This table covers 21 crystals of space group Pm that contain phosphorus. For each crystal it gives shear modulus and Poisson's ratio. The values come from PET-OMat-S calculations run in UPET 0.3.1.

| crystal | shear modulus (GPa) | Poisson's ratio |
|---|---|---|
| AlGa2BiP4 | 21.5 | 0.3164 |
| Al8GaInP10 | 45.5 | 0.2584 |
| Al3GaP2N2 | 66.3 | 0.2621 |
| MnRhB2P2 | 87.0 | 0.3011 |
| TiAlGa2P4 | 27.9 | 0.3301 |
| FeNiP | 78.6 | 0.3259 |
| Cu3AgP4Se4 | 22.5 | 0.3411 |
| Si5GeP2N6 | 69.7 | 0.2943 |
| Ga3In3SbAs2P3 | 31.7 | 0.2581 |
| TaNb3P2N2 | 100.0 | 0.2943 |
| In4SbAs2P | 23.5 | 0.2798 |
| Ga3In3SbAs4P | 28.9 | 0.2660 |
| Al3InP2N2 | 56.0 | 0.2786 |
| Ru3W3P2 | 89.8 | 0.3315 |
| Al6Sb4AsP | 30.9 | 0.2637 |
| AlGaIn4P6 | 35.2 | 0.2693 |
| Al4Ga2Sb3AsP2 | 33.2 | 0.2564 |
| Al4AsP2N | 46.3 | 0.2721 |
| Ta2NbMoP4 | 89.3 | 0.2763 |
| Al4GaInB2P8 | 52.1 | 0.2540 |
| Al6Sb2As3P | 34.7 | 0.2626 |

The shear modulus does not follow the Poisson's ratio in any clear way here. The highest Poisson's ratio in the table is that of Cu3AgP4Se4, 0.3411. The lowest is that of Al4GaInB2P8, 0.2540. TiAlGa2P4 and Ru3W3P2 have nearly the same Poisson's ratio, 0.3301 and 0.3315. Their shear modulus differs clearly, with 27.9 GPa for TiAlGa2P4 and 89.8 GPa for Ru3W3P2.